The table below lists the density, mean nearest-neighbour distance and refractive index at 589 nm of 9 crystals that contain nickel, calculated with PBEsol in GPAW.

\begin{tabular}{lrrrr}
\hline
crystal & structure & density (g/cm³) & mean nearest-neighbour distance (Å) & refractive index at 589 nm \\
\hline
NiIrGe2 & P2\_1/c & 11.516 & 2.3918 & 3.7 \\
NiIrGe2 & Pmc2\_1 & 11.508 & 2.3860 & 3.4 \\
TiNiO3 & R-3 & 5.224 & 1.9063 & 3.3 \\
NiGe & Pnma & 8.308 & 2.3240 & 3.1 \\
Ti2FeNiO6 & R3 & 5.071 & 1.9184 & 3.1 \\
MnNi6Sn & P4/mmm & 9.402 & 2.4904 & 2.6 \\
CoNi7 & Fm-3m & 9.351 & 2.4523 & 2.4 \\
Ni3Pt & Cu3Au type & 13.172 & 2.5480 & 2.4 \\
NiAg & P4/mmm & 10.278 & 2.6587 & 2.4 \\
\hline
\end{tabular}

Crystals with a higher refractive index at 589 nm mostly have a smaller mean nearest-neighbour distance. NiIrGe2 (P2_1/c) and Ti2FeNiO6 go against this: NiIrGe2 (P2_1/c) has a refractive index at 589 nm of 3.7 and Ti2FeNiO6 one of 3.1, but the mean nearest-neighbour distance is 2.3918 Å for NiIrGe2 (P2_1/c) and 1.9184 Å for Ti2FeNiO6, so that of NiIrGe2 (P2_1/c) is larger.